# Comparing band gap and surface energy among films that contain gallium

For 9 films that contain gallium, the band gap and surface energy were computed with PBE. The program used was ABINIT. The table summarises the results.

| crystal | crystal structure | film | band gap (eV) | surface energy (J/m²) |
|---|---|---|---|---|
| V4GaS8(001) | F-43m | 9.8 Å | 0.000 | 0.278 |
| AgGaS2(110) | I-42d | 6.1 Å | 1.932 | 0.351 |
| AlGa(100) | Aem2 | 9.1 Å | 0.000 | 0.630 |
| Al2Ga2AsP3(010) | Cm | 7.8 Å | 1.700 | 0.667 |
| LiGaAg2(110) | Heusler | 9.0 Å | 0.000 | 0.723 |
| GaP(110) | zinc blende | 11.7 Å | 1.210 | 0.747 |
| GaAlP2(11-20) | R3m | 7.8 Å | 1.367 | 0.815 |
| AlGa4P5(100) | Imm2 | 5.8 Å | 0.528 | 0.838 |
| ZrGa3(100) | I4/mmm | 3.9 Å | 0.000 | 1.393 |

The surface energy ranges from 0.278 J/m² for V4GaS8(001) to 1.393 J/m² for ZrGa3(100). For the crystals listed, band gap and surface energy appear to be unrelated.